## Worked example on crystals of space group P3m1: density of states near the Fermi level, degree of spin polarisation near the Fermi level and maximum atomic spin moment

We calculated the density of states near the Fermi level, degree of spin polarisation near the Fermi level and maximum atomic spin moment for 8 crystals of space group P3m1 with r2SCAN in GPAW. The results are given in the table. All crystal structures had been relaxed beforehand with PBE+D3(BJ). The mean atomic mass needed no calculation of the kind described above, since it followed from the formula alone.

```
crystal	DOS within 0.2 eV of the Fermi level (states/eV per atom)	degree of spin polarisation (%)	max. spin moment of an atom (μB)	mean atomic mass (u)
TiReSeS3	0.5	71.5	0.5	68.20
ReWTeS3	0.3	49.8	0.6	98.97
Re2TeS3	0.6	28.4	0.6	99.37
Re2TeSeS2	0.6	15.8	0.6	107.19
NbVTeS3	0.4	53.5	0.9	61.27
VMoSeS3	0.2	60.5	0.9	53.67
VAsBr	0.5	64.0	1.1	68.59
YMoSe3	0.4	27.1	1.7	84.35
```

The degree of spin polarisation near the Fermi level was highest for TiReSeS3 and lowest for Re2TeSeS2, with values of 71.5 % and 15.8 %. On the whole, the degree of spin polarisation near the Fermi level was lower where the mean atomic mass was higher. Comparing TiReSeS3 with VMoSeS3 gave a counterexample. The mean atomic mass of TiReSeS3, 68.20 u, was higher than that of VMoSeS3, 53.67 u, whereas its degree of spin polarisation near the Fermi level, 71.5 %, was higher than the 60.5 % found for VMoSeS3. Likewise, VAsBr did not follow the pattern. Its mean atomic mass was 68.59 u, higher than the 61.27 u of NbVTeS3, while its degree of spin polarisation near the Fermi level was 64.0 % and thus higher than the 53.5 % found for NbVTeS3. We split the table into the 3 crystals that contain vanadium and the others. The mean degree of spin polarisation near the Fermi level was 59.3 % for the first group and 38.5 % for the second.